The table lists the band gap and mean nearest-neighbour distance of 10 crystals of three elements, calculated with r2SCAN in the unnamed code.

| crystal | band gap (eV) | mean nearest-neighbour distance (Å) |
|---|---|---|
| MgCd3Ge2 (Pn-3m) | 0.00 | 2.81 |
| SiGe2Sn3 (P3m1) | 0.00 | 2.63 |
| TiAl4Co (Amm2) | 0.00 | 2.54 |
| Ni3PdGe4 (Cc) | 0.00 | 2.37 |
| BaZrO3 (cubic perovskite) | 3.73 | 2.28 |
| Hf2TiN3 (P2_1/m) | 0.00 | 2.19 |
| NaTaO3 (cubic perovskite) | 2.81 | 2.14 |
| ZnCdO2 (Cm) | 0.48 | 2.02 |
| ZrTiO4 (Pmmm) | 2.28 | 2.01 |
| KAlO2 (P4_12_12) | 4.59 | 2.00 |

Compare ZnCdO2 and KAlO2: nearly equal mean nearest-neighbour distance (2.02 Å, 2.00 Å), clearly different band gap (0.48 eV, 4.59 eV). On the whole, the band gap is smaller where the mean nearest-neighbour distance is larger. One exception is BaZrO3 compared with ZnCdO2: a larger mean nearest-neighbour distance (2.28 Å against 2.02 Å), but a larger band gap (3.73 eV against 0.48 eV).